For 14 crystals of space group R-3m, the table gives the elastic constant C12, elastic constant C11 and elastic constant C13. These are calculated values, obtained with PET-OMat-S in UPET 0.3.1. The mean atomic mass is not a calculated result. It follows directly from the chemical formula.

```json
[
  {"crystal": "Li6ZnAg", "C12 (GPa)": 17.79, "C11 (GPa)": 42.2, "C13 (GPa)": 11.64, "mean atomic mass (u)": 26.9},
  {"crystal": "Mg2SbBr", "C12 (GPa)": 26.87, "C11 (GPa)": 63.4, "C13 (GPa)": 16.30, "mean atomic mass (u)": 62.6},
  {"crystal": "HgPSe2", "C12 (GPa)": 38.94, "C11 (GPa)": 96.2, "C13 (GPa)": 43.96, "mean atomic mass (u)": 97.4},
  {"crystal": "YInP2", "C12 (GPa)": 53.99, "C11 (GPa)": 138.7, "C13 (GPa)": 47.35, "mean atomic mass (u)": 66.4},
  {"crystal": "ZrFe6Ge4", "C12 (GPa)": 82.87, "C11 (GPa)": 249.1, "C13 (GPa)": 66.48, "mean atomic mass (u)": 65.2},
  {"crystal": "In2Fe3", "C12 (GPa)": 85.59, "C11 (GPa)": 154.6, "C13 (GPa)": 39.56, "mean atomic mass (u)": 79.4},
  {"crystal": "Co3Pd2Si10", "C12 (GPa)": 97.84, "C11 (GPa)": 206.0, "C13 (GPa)": 111.33, "mean atomic mass (u)": 44.7},
  {"crystal": "AlCoAg2", "C12 (GPa)": 99.29, "C11 (GPa)": 162.6, "C13 (GPa)": 79.57, "mean atomic mass (u)": 75.4},
  {"crystal": "LiAl2AuPd4", "C12 (GPa)": 119.50, "C11 (GPa)": 187.8, "C13 (GPa)": 104.67, "mean atomic mass (u)": 85.4},
  {"crystal": "AlNi2Cu4Pt", "C12 (GPa)": 128.15, "C11 (GPa)": 272.6, "C13 (GPa)": 95.72, "mean atomic mass (u)": 74.2},
  {"crystal": "Sc2AlInN4", "C12 (GPa)": 130.10, "C11 (GPa)": 370.2, "C13 (GPa)": 88.48, "mean atomic mass (u)": 36.0},
  {"crystal": "Co2NiCu", "C12 (GPa)": 140.10, "C11 (GPa)": 331.9, "C13 (GPa)": 98.38, "mean atomic mass (u)": 60.0},
  {"crystal": "Ti2Al3", "C12 (GPa)": 158.51, "C11 (GPa)": 82.3, "C13 (GPa)": 39.68, "mean atomic mass (u)": 35.3},
  {"crystal": "Ta4VC5", "C12 (GPa)": 180.45, "C11 (GPa)": 537.9, "C13 (GPa)": 205.38, "mean atomic mass (u)": 83.5}
]
```

As a rough rule in this set, the higher the elastic constant C11, the higher the elastic constant C12, with some pairs breaking the pattern. ZrFe6Ge4 runs against this trend. Its elastic constant C11 is higher than that of Ti2Al3 (249.1 GPa against 82.3 GPa), yet its elastic constant C12 is lower (82.87 GPa against 158.51 GPa). Of all entries, Ta4VC5 has the highest elastic constant C12 (180.45 GPa) and Li6ZnAg has the lowest elastic constant C12 (17.79 GPa).